### Calculated outward shift of the neighbours and maximum shift of a host atom of aluminium vacancies in crystals that contain phosphorus

The table below lists the outward shift of the neighbours and maximum shift of a host atom of 7 aluminium vacancies in crystals that contain phosphorus, all calculated with PBE in VASP.

| crystal | crystal structure | defect | mean outward shift of neighbours (Å) | max. shift of a host atom (Å) |
|---|---|---|---|---|
| Al2SbP | R3m | Al vacancy (next to 1 P and 3 Sb), cell of 27 atoms | −0.334 | 0.442 |
| Al3GaSbAs2P | Amm2 | Al vacancy (next to 2 As, 1 P and 1 Sb), cell of 31 atoms | −0.237 | 0.755 |
| Al6GaBP8 | P-42m | Al vacancy (site 2 of 3), cell of 31 atoms | −0.149 | 0.150 |
| Al5AsP4 | R3m | Al vacancy (site 3 of 5), cell of 29 atoms | −0.085 | 0.284 |
| AlGaIn2P4 | Pmm2 | Al vacancy, cell of 31 atoms | −0.061 | 0.095 |
| Al4InP5 | R3m | Al vacancy (site 2 of 4), cell of 29 atoms | −0.007 | 0.107 |
| Al2InP3 | P3m1 | Al vacancy (site 2 of 2), cell of 23 atoms | 0.064 | 0.115 |

The largest outward shift of the neighbours in the table belongs to the Al vacancy in Al2InP3 (0.064 Å), the smallest to the Al vacancy in Al2SbP (−0.334 Å). Crystals with a larger outward shift of the neighbours tend to have a smaller maximum shift of a host atom, though the rule is not without exceptions. Compare the Al vacancy in Al2InP3 with the Al vacancy in AlGaIn2P4. The outward shift of the neighbours is 0.064 Å for the Al vacancy in Al2InP3 and −0.061 Å for the Al vacancy in AlGaIn2P4, so that of the Al vacancy in Al2InP3 is larger. Even so, the maximum shift of a host atom of the Al vacancy in Al2InP3, 0.115 Å, is larger than that of the Al vacancy in AlGaIn2P4, 0.095 Å. Taking the 3 crystals that contain indium on their own, we find a mean outward shift of the neighbours of −0.001 Å. For the remaining crystals the mean is −0.201 Å.